For 6 crystals of space group Fm-3m that contain fluorine, the band gaps were computed with rSCAN in VASP 6.6.1, and the results appear in the table. All crystal structures had been relaxed beforehand using r2SCAN. Unlike the other columns, the mean atomic mass required no calculation beyond the formula.

| crystal | mean atomic mass (u) | band gap (eV) |
|---|---|---|
| HfVF6 | 43 | 2.49 |
| ZrVF6 | 32 | 1.73 |
| Cs2NaYF6 | 49 | 8.05 |
| Cs2PdF6 | 54 | 2.67 |
| TiVF6 | 27 | 0.49 |
| Rb2NaCoF6 | 37 | 0.00 |

No crystal in the table exceeded the band gap of Cs2NaYF6, which came to 8.05 eV, and none fell below the 0.00 eV of Rb2NaCoF6. Broadly, the crystals with the higher mean atomic masses were also those with the larger band gaps. A counterexample came from Cs2PdF6 and Cs2NaYF6: with 54 u the mean atomic mass of Cs2PdF6 was higher than the 49 u of Cs2NaYF6, but its band gap of 2.67 eV was smaller than 8.05 eV. Where only one element changed, moving down its group, the band gap went up steadily: TiVF6 0.49 eV, ZrVF6 1.73 eV, HfVF6 2.49 eV.